Calculations with LDA in Elk 10.4.9 give the minimum direct gaps for the 11 crystals of space group P-6m2 in the table below. The crystal structures used here had been relaxed beforehand with PBE+D3(BJ). Unlike the other columns, the mean atomic mass needs no calculation of this kind, since the formula alone fixes it.

```
crystal    minimum direct gap (eV)  mean atomic mass (u)
GaInSe2                        0.2                    86
B2PN                           0.5                    17
WMoTe2Se2                      0.6                   115
Al2PN                          0.6                    25
BP                             0.7                    21
WTeSe                          0.7                   130
Ga2SeS                         0.8                    63
AlBPN                          0.9                    21
WMoTe4                         1.0                   132
WMoSe4                         1.3                    99
WMoS4                          1.6                    68
```

The minimum direct gap ranges from 0.2 eV for GaInSe2 up to 1.6 eV for WMoS4. In this table, the mean atomic mass and the minimum direct gap show no clear relation to each other. Of the crystals in the table, 4 contain molybdenum. Their mean minimum direct gap is 1.1 eV, while that of the others is 0.6 eV. Consider the series WMoS4 1.6 eV, WMoSe4 1.3 eV, WMoTe4 1.0 eV. Here one element is replaced by the next one down its group, and each time the minimum direct gap decreases.